Band gaps across crystals of four elements

Table of band gaps for 11 crystals of four elements. The calculations were done in Quantum ESPRESSO 7.5 with HSE06. Before these calculations, all structures had been relaxed with r2SCAN. Mean atomic mass comes straight from the formula, not from the calculations.

| crystal | structure | mean atomic mass (u) | band gap (eV) |
|---|---|---|---|
| CsAg2I2Br | Cmcm | 113.73 | 3.376 |
| Sr3HfTiO7 | I4mm | 50.10 | 3.346 |
| Sr2ZnWO6 | Fm-3m | 52.05 | 3.948 |
| LiScAg2Cl6 | Fm-3m | 48.03 | 2.918 |
| Na2NbVO6 | Fm-3m | 28.58 | 1.738 |
| Y3Sc2BN6 | P2/m | 37.62 | 1.330 |
| ZnBeHgS3 | P3m1 | 61.86 | 1.839 |
| Na2LiScCl6 | Fm-3m | 31.06 | 5.282 |
| BaSr2Ti3O9 | P-3m1 | 40.01 | 3.253 |
| Al2AgAuO4 | P-6m2 | 52.85 | 1.412 |
| MgScNO | P4/mmm | 24.82 | 1.979 |

In this table, mean atomic mass and band gap don't show any clear relation. The band gap of Na2LiScCl6 is largest in the table at 5.282 eV, while that of Y3Sc2BN6 is smallest at 1.330 eV. A close match in mean atomic mass doesn't mean a close band gap. Compare Sr2ZnWO6 (52.05 u, 3.948 eV) with Al2AgAuO4 (52.85 u, 1.412 eV).